Films with (010) faces: ionisation energy and minimum direct gap

The table below lists the ionisation energy and minimum direct gap of 9 films with (010) faces, calculated with PBE0@PBE in GPAW. The geometries used here come from an earlier relaxation with LDA.

<table>
<tr><th>crystal</th><th>crystal structure</th><th>film</th><th>ionisation energy (eV)</th><th>minimum direct gap (eV)</th></tr>
<tr><td>Si2GeN4(010)</td><td>P2_1/m</td><td>4.4 Å</td><td>7.1</td><td>2.774</td></tr>
<tr><td>ZrO2(010)</td><td>P2_1/c</td><td>5.2 Å</td><td>5.3</td><td>4.312</td></tr>
<tr><td>Al3GaSbAs3(010)</td><td>Cm</td><td>4.1 Å</td><td>6.1</td><td>3.135</td></tr>
<tr><td>Ta2O5(010)</td><td>Cmmm</td><td>19.4 Å</td><td>7.2</td><td>4.504</td></tr>
<tr><td>YTaO4(010)</td><td>P2/c</td><td>5.4 Å</td><td>9.3</td><td>7.479</td></tr>
<tr><td>GeSe2(010)</td><td>Fdd2</td><td>15.5 Å</td><td>6.7</td><td>3.026</td></tr>
<tr><td>SnSiO4(010)</td><td>Cmmm</td><td>6.4 Å</td><td>9.2</td><td>4.355</td></tr>
<tr><td>ZrHfO4(010)</td><td>Pmmn</td><td>7.1 Å</td><td>7.3</td><td>6.207</td></tr>
<tr><td>SrLiSb(010)</td><td>Pnma</td><td>9.5 Å</td><td>3.8</td><td>2.270</td></tr>
</table>

The minimum direct gap and the ionisation energy broadly follow each other in this table: where one is larger, the other is mostly higher. Compare ZrO2(010) and Si2GeN4(010): ZrO2(010) has a larger minimum direct gap, 4.312 eV against 2.774 eV, and still its ionisation energy of 5.3 eV is lower than the 7.1 eV of Si2GeN4(010). The mean minimum direct gap is 5.371 eV among the 5 crystals that contain oxygen and 2.801 eV among all others.